## Calculated transverse speed of sound, elastic constant C12 and elastic constant C11 for crystals that contain barium

PET-OMat-S calculations with UPET were performed for 10 crystals that contain barium, and the resulting transverse speed of sound, elastic constant C12 and elastic constant C11 are given in the table.

\begin{tabular}{lrrr}
\hline
crystal & transverse speed of sound (km/s) & C12 (GPa) & C11 (GPa) \\
\hline
BaLi2Se2 (I4/mmm) & 2.18 & 10.7 & 82.0 \\
Ba2ZrTe4 (I4/mmm) & 1.55 & 16.2 & 65.3 \\
BaCaLi2As2 (P-3m1) & 2.73 & 19.0 & 84.9 \\
BaSn2 (P-3m1) & 1.70 & 23.5 & 59.0 \\
BaSc2Zr (P-6m2) & 1.59 & 33.8 & 68.7 \\
BaPd2Sb2 (P4/mmm) & 1.81 & 37.0 & 107.4 \\
BaCaWMoO8 (I-4) & 2.14 & 46.0 & 103.9 \\
BaHfCCl (R3m) & 2.35 & 47.3 & 154.5 \\
Ba2TaAlO6 (P4/mmm) & 3.72 & 94.8 & 296.7 \\
Ba2Zr2Hf3O12 (R-3) & 2.94 & 108.0 & 261.4 \\
\hline
\end{tabular}

In most cases, the elastic constant C11 is higher where the transverse speed of sound is higher. This tendency is not followed by BaLi2Se2 and BaPd2Sb2. Although the transverse speed of sound of BaLi2Se2 is higher (2.18 km/s against 1.81 km/s), its elastic constant C11 of 82.0 GPa is lower than the 107.4 GPa of BaPd2Sb2. The 3 crystals that contain oxygen show a mean transverse speed of sound of 2.93 km/s, compared with 1.99 km/s for the remaining ones.

It is not shown by such calculations that all of these crystals can be produced, and several are known only from theory.